Computed maximum atomic spin moment, work function and surface energy across films with (100) faces

The table below lists the maximum atomic spin moment, work function and surface energy of 11 films with (100) faces, all calculated with PBE in Quantum ESPRESSO 7.5.

```
crystal      crystal structure    film  max. spin moment of an atom (μB)  work function (eV)  surface energy (J/m²)
IrSnO4(100)               Cmmm  13.3 Å                              0.33                 6.4                   1.38
CrO2(100)             P4_2/mnm   6.7 Å                              1.88                 6.1                   0.94
NbVO4(100)             P-42_1m   9.4 Å                              1.42                 5.3                   0.82
Ni5Pd(100)                C2/m  18.6 Å                              0.82                 5.0                   2.03
FeNi(100)                 C2/m   8.2 Å                              2.85                 4.9                   2.04
Ni3Pd2(100)               C2/m   7.4 Å                              0.93                 4.9                   1.86
NiPd(100)                 Pmmn   8.1 Å                              0.96                 4.6                   1.77
FeCoN(100)              Pmn2_1   4.2 Å                              2.15                 4.6                   1.59
Fe2Ni3(100)               C2/m  10.8 Å                              2.87                 4.5                   2.21
Fe2Co(100)                Fmmm   5.7 Å                              2.90                 4.1                   2.54
CaMnSi(100)             P4/nmm   9.8 Å                              2.42                 3.4                   1.23
```

As a rough rule in this table, the work function is smaller for crystals whose maximum atomic spin moment is larger, although not every pair follows it. The trend breaks for CrO2(100) relative to Ni3Pd2(100), where a larger maximum atomic spin moment (1.88 μB rather than 0.93 μB) comes with a work function that is larger, namely 6.1 eV rather than 4.9 eV.

The same happens with FeNi(100) and NiPd(100), where FeNi(100) has a larger maximum atomic spin moment of 2.85 μB against 0.96 μB for NiPd(100) and still ends up with a larger work function, 4.9 eV as opposed to 4.6 eV. Looking at the work function, the extremes are IrSnO4(100) at 6.4 eV and CaMnSi(100) at 3.4 eV. The 3 crystals that contain oxygen have a mean work function of 5.9 eV, against 4.5 eV for the rest.